**Screening results: density and mean nearest-neighbour distance for crystals that contain niobium**

Using Quantum ESPRESSO with LDA, we computed the density and mean nearest-neighbour distance for a set of 15 crystals that contain niobium, listed in the table that follows. The mean atomic mass in the table is not a calculated result but follows directly from each formula.

```
crystal     structure  mean atomic mass (u)  density (g/cm³)  mean nearest-neighbour distance (Å)
TaNbW2Mo2        Amm2                   139            14.62                                2.698
NbWCN          P4/mmm                    76            12.25                                2.160
TaNbC2           R-3m                    74            11.45                                2.205
TaNbC2         P4/mmm                    74            11.45                                2.208
Nb6IrSn          Pm-3                   109            10.58                                2.590
NbMo3          P4/mmm                    95            10.21                                2.720
HfNb5N6           R32                    61             9.68                                2.177
Nb2Fe2SbAs      P-4m2                    82             8.73                                2.472
Nb4CN3           Amm2                    53             8.33                                2.203
TiTa2NbO8        Cmm2                    53             7.92                                1.951
ZrNbSiGe         Pmm2                    71             7.06                                2.632
Ti4NbN5          R-3m                    35             6.30                                2.095
NbO2         I4_1/amd                    42             6.06                                1.991
NbSi2          I4/mmm                    50             5.79                                2.656
RbNb2O6         Fd-3m                    41             4.35                                2.095
```

The mean atomic mass and the mean nearest-neighbour distance follow each other fairly well. A higher mean atomic mass usually means a larger mean nearest-neighbour distance. Compare NbWCN with NbSi2: the mean atomic mass is higher for NbWCN (76 u against 50 u), while the mean nearest-neighbour distance is smaller (2.160 Å against 2.656 Å). At the top of the range, the mean nearest-neighbour distance of NbMo3 is largest, at 2.720 Å. At the bottom sits TiTa2NbO8, with 1.951 Å.